# Calculated change in volume per atom and distance to the site's neighbours for tin-doped crystals

In this exercise we look at 11 tin-doped crystals. For each one, the change in volume per atom and distance to the site's neighbours were calculated with PBE, using VASP.

| crystal | crystal structure | defect | change in volume (%) | mean distance to neighbours (Å) |
|---|---|---|---|---|
| InAlSb2 | P3m1 | Sn-doped, −1.2% biaxial strain in the (0001) plane, cell of 36 atoms | 0.9 | 2.90 |
| Cr2Al | I4/mmm | Sn-doped, cell of 27 atoms | 1.7 | 2.79 |
| In4SbAs3 | P-43m | Sn-doped, cell of 32 atoms | 0.1 | 2.79 |
| Al4GaSb2As3 | R3m | Sn-doped, cell of 30 atoms | 2.4 | 2.79 |
| CoSi | P2_13 | Sn-doped, cell of 32 atoms | 3.0 | 2.65 |
| Ga7Sb3P4 | Cm | Sn-doped, cell of 28 atoms | −0.2 | 2.62 |
| GaInAsP | Pmm2 | Sn-doped, cell of 32 atoms | 1.1 | 2.62 |
| Sc2InN3 | P-3m1 | Sn-doped, cell of 36 atoms | −0.2 | 2.25 |
| Sr2TiTaO6 | P4/mmm | Sn-doped, cell of 40 atoms | 1.6 | 2.05 |
| Bi13O20 | I23 | Sn-doped, cell of 33 atoms | −1.9 | 2.00 |
| AlH3 | R-3c | Sn-doped, −1.6% biaxial strain in the (0001) plane, cell of 64 atoms | 2.8 | 1.89 |

Comparing distance to the site's neighbours with change in volume per atom, we find no clear relation between the two in this table. The 4 crystals that contain antimony have a mean distance to the site's neighbours of 2.77 Å. For the others, the mean is 2.32 Å. Sn-doped CoSi and Sn-doped Ga7Sb3P4 are close in distance to the site's neighbours (2.65 Å and 2.62 Å) and still differ clearly in change in volume per atom (3.0 % and −0.2 %). Of all the crystals listed, Sn-doped InAlSb2 has the largest distance to the site's neighbours, 2.90 Å, while Sn-doped AlH3 has the smallest, 1.89 Å.